## Table of crystals of the CdI2 type that contain tellurium with density and lattice parameter a

The following table holds density and lattice parameter a of 6 crystals of the CdI2 type that contain tellurium, as computed with PET-OMat-S in UPET 0.3.1. Mean atomic mass needs no calculation. The formula fixes it.

| crystal | density (g/cm³) | mean atomic mass (u) | a (Å) |
|---|---|---|---|
| IrTe2 | 9.778 | 149.14 | 4.0038 |
| PtTe2 | 9.562 | 150.09 | 4.0816 |
| RhTe2 | 8.015 | 119.37 | 3.9625 |
| PdTe2 | 7.894 | 120.54 | 4.1168 |
| NiTe2 | 7.624 | 104.63 | 3.8780 |
| VTe2 | 6.182 | 102.05 | 3.6027 |

The lattice parameter a is largest for PdTe2 (4.1168 Å) and smallest for VTe2 (3.6027 Å). The table shows the lattice parameter a mostly following the mean atomic mass: higher mean atomic mass, larger lattice parameter a. Not every pair follows the pattern. For IrTe2 and PdTe2, the mean atomic masses are 149.14 u and 120.54 u, so IrTe2 has the higher mean atomic mass, yet the lattice parameters a are 4.0038 Å and 4.1168 Å, and the lattice parameter a of IrTe2 is the smaller one.